Calculated band gaps of crystals of space group Fm-3m that contain oxygen

This table covers 13 crystals of space group Fm-3m that contain oxygen. Their band gaps were obtained from calculations with LDA in FLEUR. The crystal structures were relaxed beforehand with PBEsol. Mean atomic masses in the table follow from the formulas and are not outputs of the calculations. LDA typically underestimates band gaps relative to measurement. These calculations do not show whether every crystal listed can actually be made. Some are known only on paper.

| crystal | mean atomic mass (u) | band gap (eV) |
|---|---|---|
| Ca2AlSbO6 | 32 | 2.7 |
| BaSrTi2O6 | 42 | 1.8 |
| Sr2AlSbO6 | 42 | 2.1 |
| Ca2ZrHfO6 | 45 | 3.4 |
| TaAlGe2O6 | 45 | 2.0 |
| V2GePbO6 | 48 | 0.0 |
| Ba2ScNbO6 | 51 | 2.7 |
| Ba2AlSbO6 | 52 | 1.5 |
| Ba2CaOsO6 | 60 | 0.0 |
| Ba2ZnWO6 | 62 | 2.9 |
| Ba2TaGaO6 | 62 | 3.9 |
| TiSnPb2O6 | 68 | 2.6 |
| Ba2SnPbO6 | 70 | 0.0 |

In the series Ca2AlSbO6 2.7 eV, Sr2AlSbO6 2.1 eV, Ba2AlSbO6 1.5 eV, where one element moves down its group of the periodic table, the band gap falls at each step. No consistent trend connects the mean atomic mass with the band gap in this table. A mean band gap of 0.9 eV applies to the 3 crystals that contain lead, while the rest average 2.3 eV.